Calculated ionisation energy and band gap of films that contain aluminium

The table lists the ionisation energy and band gap of 13 films that contain aluminium. All values were calculated with MS2 in GPAW 26.7.0. The structures come from an earlier relaxation with PBE.

| crystal | crystal structure | film | ionisation energy (eV) | band gap (eV) |
|---|---|---|---|---|
| Al2O3(11-20) | R-3 | 9.7 Å | 7.50 | 4.02 |
| AlP(10-10) | wurtzite | 6.7 Å | 6.04 | 2.21 |
| AlGa3As2P2(010) | Cm | 4.0 Å | 5.75 | 2.07 |
| Al2GaP3(11-20) | P3m1 | 7.8 Å | 5.95 | 1.71 |
| Al2AsP(11-20) | R3m | 17.9 Å | 5.74 | 1.34 |
| AlAs(110) | zinc blende | 18.2 Å | 5.62 | 1.28 |
| AlGa2SbAs2(100) | I-4m2 | 4.2 Å | 5.12 | 1.19 |
| AlCuTe2(110) | I-42d | 10.8 Å | 5.17 | 1.07 |
| AlGaInP3(010) | Cm | 6.0 Å | 5.69 | 0.85 |
| AlGa2P3(010) | Imm2 | 5.8 Å | 5.77 | 0.61 |
| Al2GaAs2P(010) | Cm | 6.0 Å | 5.58 | 0.59 |
| GaAlAs2(11-20) | R3m | 6.1 Å | 5.41 | 0.52 |
| NaAlGe(100) | P4/nmm | 4.2 Å | 3.25 | 0.37 |

The ionisation energy mostly follows the band gap. A larger band gap usually comes with a higher ionisation energy. Not every crystal fits. AlAs(110) has the larger band gap (1.28 eV, against 0.61 eV for AlGa2P3(010)) but the lower ionisation energy (5.62 eV, against 5.77 eV). At one end of the ionisation energy column stands Al2O3(11-20) with 7.50 eV. At the other end stands NaAlGe(100) with 3.25 eV.